**A table of band gap and surface energy for films that contain scandium**

Calculated values of band gap and surface energy for 11 films that contain scandium are collected in the table. All calculations used r2SCAN and were run in the unnamed code.

| crystal | crystal structure | film | band gap (eV) | surface energy (J/m²) |
|---|---|---|---|---|
| Sc2PtIr(110) | P4/mmm | 4.5 Å | 0.000 | 1.52 |
| ScRh(110) | CsCl type | 9.0 Å | 0.000 | 1.74 |
| Sc3In2N5(100) | C2/m | 9.2 Å | 0.000 | 2.61 |
| Sc5NiAg4(110) | P4/mmm | 4.6 Å | 0.000 | 1.19 |
| Sc2Ta2GaAs(110) | F222 | 6.8 Å | 0.000 | 1.98 |
| Sc2Sb(101) | P4/nmm | 7.3 Å | 0.000 | 1.49 |
| YSc2In2N5(100) | C2/m | 9.4 Å | 0.000 | 2.40 |
| ScN(001) | rock salt | 13.4 Å | 0.353 | 1.36 |
| Sc2InN3(010) | Immm | 6.9 Å | 1.540 | 1.18 |
| ScVO4(001) | I4_1/a | 5.3 Å | 3.338 | 0.66 |
| ScZrTaO6(100) | P4_2nm | 4.8 Å | 4.432 | 1.23 |

Ordered by band gap, the crystals fall roughly into the reverse order of surface energy. One departure from this trend concerns ScN(001) and Sc5NiAg4(110). Although the band gap of ScN(001) is larger (0.353 eV versus 0.000 eV), its surface energy is higher (1.36 J/m² versus 1.19 J/m²). The same irregularity appears for ScZrTaO6(100) relative to Sc2InN3(010): a larger band gap of 4.432 eV, compared with 1.540 eV, goes with a higher surface energy of 1.23 J/m², compared with 1.18 J/m².